We ran PBEsol calculations in Quantum ESPRESSO 7.5 on 15 crystals that contain manganese, and what you see in the table are the resulting shear modulus, maximum atomic spin moment and transverse speed of sound. The mean atomic mass column is just worked out from the formula of each crystal.

```
crystal           structure  shear modulus (GPa)  max. spin moment of an atom (μB)  transverse speed of sound (km/s)  mean atomic mass (u)
KMnF3      cubic perovskite                 28.5                              4.07                             2.860                    30
MnF2                 rutile                 27.5                              4.11                             2.619                    31
Rb2MnF6               Fm-3m                  8.5                              2.39                             1.516                    38
Ba2TiMnO6             Fm-3m                116.0                              2.36                             4.226                    47
MnCoS          half-Heusler                 19.1                              3.13                             1.735                    49
CsMnF3     cubic perovskite                 31.1                              4.21                             2.452                    49
MgMn6InC2             Fm-3m                 89.8                              1.47                             3.538                    49
MnCo                 P4/mmm                182.9                              0.80                             4.421                    57
MgMnTeSe               Pmm2                 12.3                              4.17                             1.714                    71
KMnSb                P4/nmm                 16.7                              3.75                             1.952                    72
MnRh              CsCl type                 93.4                              3.38                             3.085                    79
RbMnSb               P4/nmm                 14.2                              3.81                             1.699                    87
MnTe              rock salt                 32.9                              4.03                             2.195                    91
CsMnSb               P4/nmm                 12.8                              3.81                             1.532                   103
HfMn              CsCl type                 67.0                              0.90                             2.308                   117
```

Among these crystals, MnCo has the highest shear modulus, 182.9 GPa, while Rb2MnF6 has the lowest, 8.5 GPa. A crystal with a higher shear modulus here usually also has a higher transverse speed of sound, though it isn't a strict rule. Against the trend, MnTe has a higher shear modulus than MnF2, 32.9 GPa against 27.5 GPa, and a transverse speed of sound that is lower, 2.195 km/s against 2.619 km/s. There is another exception in HfMn and KMnF3. Of the two, HfMn has the higher shear modulus, 67.0 GPa against 28.5 GPa, yet its transverse speed of sound is lower than that of KMnF3: 2.308 km/s compared with 2.860 km/s.